**Tin-doped crystals: maximum gap near the Fermi level and distance to the site's neighbours**

The table below lists the maximum gap near the Fermi level and distance to the site's neighbours of 7 tin-doped crystals, all calculated with PBE in VASP 6.6.1.

```
crystal     crystal structure                                                              defect  max. gap near the Fermi level (eV)  mean distance to neighbours (Å)
GaInO3                    R-3                                          Sn-doped, cell of 40 atoms                               1.184                           2.1090
GaAlSb2                 P-4m2                                          Sn-doped, cell of 32 atoms                               0.260                           2.6595
GaInP2                    R3m  Sn-doped, −1% biaxial strain in the (0001) plane, cell of 32 atoms                               0.505                           2.5558
Al3GaIn2N6                 Cm                                          Sn-doped, cell of 36 atoms                               1.080                           2.1016
ScGaO3                    R-3                                          Sn-doped, cell of 40 atoms                               2.521                           2.2559
AlGaPN                    R3m                                          Sn-doped, cell of 28 atoms                               0.294                           2.3443
AlGaSbP            I2_12_12_1                                          Sn-doped, cell of 32 atoms                               0.234                           2.7286
```

In general, the maximum gap near the Fermi level falls as the distance to the site's neighbours rises, though not in every case. One departure concerns Sn-doped ScGaO3 and Sn-doped Al3GaIn2N6. The distance to the site's neighbours is 2.2559 Å for Sn-doped ScGaO3 and 2.1016 Å for Sn-doped Al3GaIn2N6, while the maximum gap near the Fermi level is 2.521 eV and 1.080 eV respectively, so the maximum gap near the Fermi level of Sn-doped ScGaO3 is larger despite the larger distance to the site's neighbours.

The distance to the site's neighbours is largest for Sn-doped AlGaSbP and smallest for Sn-doped Al3GaIn2N6, with values of 2.7286 Å and 2.1016 Å respectively. Of the crystals in the table, 3 contain phosphorus. Their mean distance to the site's neighbours is 2.5429 Å, while that of the rest is 2.2815 Å.